Using VASP 6.6.1 with PBEsol, we calculated the volume per atom, density of states near the Fermi level and density of 7 crystals that contain tin. The results are tabulated here. The formula alone determines the mean atomic mass listed in the table.

```
crystal                volume per atom (Å³)  DOS within 0.2 eV of the Fermi level (states/eV per atom)  density (g/cm³)  mean atomic mass (u)
GaHgSn2O6 (R3)                         12.4                                                        0.1            8.079                    60
Cu2AgSn (R3m)                          15.5                                                        0.2            9.501                    88
CoSn (R-3m)                            15.8                                                        0.9            9.364                    89
MgZnAgSn (F-43m)                       19.3                                                        0.5            6.812                    79
InAuPd2Sn2 (P-3m1)                     19.4                                                        0.4           10.893                   127
LuHgSn (half-Heusler)                  26.0                                                        0.6           10.532                   165
CdSn4Te3S2 (I4mm)                      27.7                                                        0.2            6.207                   103
```

The largest volume per atom in the table belongs to CdSn4Te3S2 (27.7 Å³), the smallest to GaHgSn2O6 (12.4 Å³). Crystals with a larger volume per atom tend to have a higher mean atomic mass as well. For MgZnAgSn and Cu2AgSn, the trend is reversed: 19.3 Å³ against 15.5 Å³ in volume per atom, but 79 u against 88 u in mean atomic mass, so the mean atomic mass of MgZnAgSn is lower.